**Mean nearest-neighbour distance, ionisation energy and electron affinity calculated for films that contain oxygen**

The table below lists the mean nearest-neighbour distance, ionisation energy and electron affinity of 10 films that contain oxygen, all calculated with PBE in VASP.

```
crystal,crystal structure,film,mean nearest-neighbour distance (Å),ionisation energy (eV),electron affinity (eV)
SnO2(100),I4/m,5.4 Å,2.0534,6.88,6.71
LaLuO3(100),Pnma,9.0 Å,2.1945,5.34,2.21
SnSiO4(100),C2,9.9 Å,1.7402,6.93,6.92
MgPbO2(100),P4/nmm,6.4 Å,2.0729,5.49,3.39
TiO2(001),I4_1/amd,4.9 Å,1.9362,6.18,4.36
Mg3CdO4(010),Cm,5.1 Å,1.9616,5.43,3.52
ScTaO4(100),Cmmm,13.4 Å,1.9325,6.73,5.76
CO2(100),P4_12_12,6.1 Å,1.2944,9.39,4.41
Cd2Sn3O8(100),C2/m,10.6 Å,2.0995,6.35,4.83
MgNiO2(11-20),R-3m,4.5 Å,2.0067,3.90,3.82
```

There is a general tendency for the ionisation energy to be higher where the electron affinity is larger. One deviation concerns SnO2(100) and CO2(100), where the electron affinity is larger for SnO2(100) (6.71 eV, compared with 4.41 eV for CO2(100)) but the ionisation energy of SnO2(100) (6.88 eV) is lower than that of CO2(100) (9.39 eV). On average, crystals that contain tin (3 of them) show an electron affinity of 6.15 eV, and the others one of 3.92 eV.